### Results for films with (11-20) faces that contain palladium: mean nearest-neighbour distance and surface energy

Calculations with EAM in LAMMPS give the mean nearest-neighbour distance and surface energy of 12 films with (11-20) faces that contain palladium. The table collects the results.

| crystal | crystal structure | film | mean nearest-neighbour distance (Å) | surface energy (J/m²) |
|---|---|---|---|---|
| Ni2Pd(11-20) | P-3m1 | 3.9 Å | 2.4803 | 1.86 |
| PdPt(11-20) | R-3m | 5.5 Å | 2.6170 | 2.19 |
| Ag3Pd(11-20) | P-6m2 | 8.4 Å | 2.7428 | 1.20 |
| Co2NiPd(11-20) | R-3m | 6.4 Å | 2.4763 | 1.93 |
| Ag2Pd7(11-20) | P-31m | 9.6 Å | 2.6831 | 1.57 |
| FePd(11-20) | R-3m | 4.0 Å | 2.5480 | 1.85 |
| CoPd(11-20) | R-3m | 5.4 Å | 2.5171 | 1.91 |
| AuPd(11-20) | WC type | 5.6 Å | 2.6716 | 1.40 |
| NiPd(11-20) | WC type | 8.0 Å | 2.5361 | 1.73 |
| Ni4PdPt2(11-20) | R3m | 4.0 Å | 2.5050 | 2.19 |
| CoNiPd(11-20) | P3m1 | 5.3 Å | 2.4871 | 1.88 |
| AgAu2Pd(11-20) | P-6m2 | 7.2 Å | 2.7195 | 1.27 |

On the whole, the mean nearest-neighbour distance is smaller where the surface energy is higher. This is a tendency, not a law. PdPt(11-20) is an exception. Its surface energy is higher than that of Ni2Pd(11-20) (2.19 J/m² against 1.86 J/m²). Yet its mean nearest-neighbour distance, 2.6170 Å, is larger than that of Ni2Pd(11-20), 2.4803 Å. The mean nearest-neighbour distance reaches its maximum for Ag3Pd(11-20) and its minimum for Co2NiPd(11-20). The two values are 2.7428 Å and 2.4763 Å.